### Values of maximum atomic spin moments for crystals of space group Cmcm

Calculations with r2SCAN in VASP gave maximum atomic spin moments for 7 crystals of space group Cmcm. The table collects the results. Before these calculations, all structures were relaxed with PBEsol. No calculation enters the mean atomic mass. It is fixed by the composition.

```
crystal  max. spin moment of an atom (μB)  mean atomic mass (u)
Fe2CoPt                              3.01                  91.4
Fe2CoNi                              2.98                  57.3
NdAl2Ni                              2.91                  64.2
VSe                                  2.40                  65.0
Fe3GeN                               2.16                  50.8
FeB                                  1.87                  33.3
NaNiF3                               1.76                  27.7
```

Of the crystals in the table, Fe2CoPt has the largest maximum atomic spin moment, at 3.01 μB. The smallest maximum atomic spin moment belongs to NaNiF3, at 1.76 μB. Where the maximum atomic spin moment is larger, the mean atomic mass is usually higher too.

The tendency fails for Fe2CoNi and VSe. The maximum atomic spin moment is 2.98 μB for Fe2CoNi and 2.40 μB for VSe. The mean atomic mass is 57.3 u for Fe2CoNi and 65.0 u for VSe, so that of Fe2CoNi is lower. For Fe2CoPt the maximum atomic spin moment is 3.01 μB, close to the 2.98 μB of Fe2CoNi. The mean atomic mass of Fe2CoPt, 91.4 u, differs clearly from the 57.3 u of Fe2CoNi.